## Computed values of bulk modulus, density and elastic constant C11, crystals of space group R3c

For 9 crystals of space group R3c, we calculated the bulk modulus, density and elastic constant C11 with MACE-MPA-0, using MACE 0.3.16. The results are collected in the following table. The column with the mean atomic mass needs no calculation, since the formula alone determines it.

\begin{tabular}{lrrrr}
\hline
crystal & bulk modulus (GPa) & density (g/cm³) & mean atomic mass (u) & C11 (GPa) \\
\hline
ScAlO3 & 179.69 & 3.975 & 23.99 & 367.7 \\
NaNbO3 & 97.19 & 4.319 & 32.78 & 179.6 \\
ScFeO3 & 162.08 & 4.365 & 29.76 & 277.5 \\
LiNbO3 & 94.25 & 4.391 & 29.57 & 170.8 \\
CrGaO3 & 204.96 & 5.550 & 33.94 & 352.4 \\
YInO3 & 145.14 & 5.920 & 50.34 & 244.7 \\
ZrCdO3 & 159.40 & 6.181 & 50.33 & 267.0 \\
DyGaO3 & 128.33 & 7.962 & 56.04 & 281.3 \\
RuBiO3 & 123.38 & 9.302 & 71.61 & 211.5 \\
\hline
\end{tabular}

- In most cases, the crystal with the higher elastic constant C11 also has the higher bulk modulus.
- An exception: DyGaO3 has an elastic constant C11 of 281.3 GPa and ZrCdO3 one of 267.0 GPa, so the elastic constant C11 of DyGaO3 is higher. Even so, the bulk modulus of DyGaO3 (128.33 GPa) is lower than that of ZrCdO3 (159.40 GPa).
- CrGaO3 has the highest bulk modulus of all entries (204.96 GPa), while LiNbO3 has the lowest (94.25 GPa).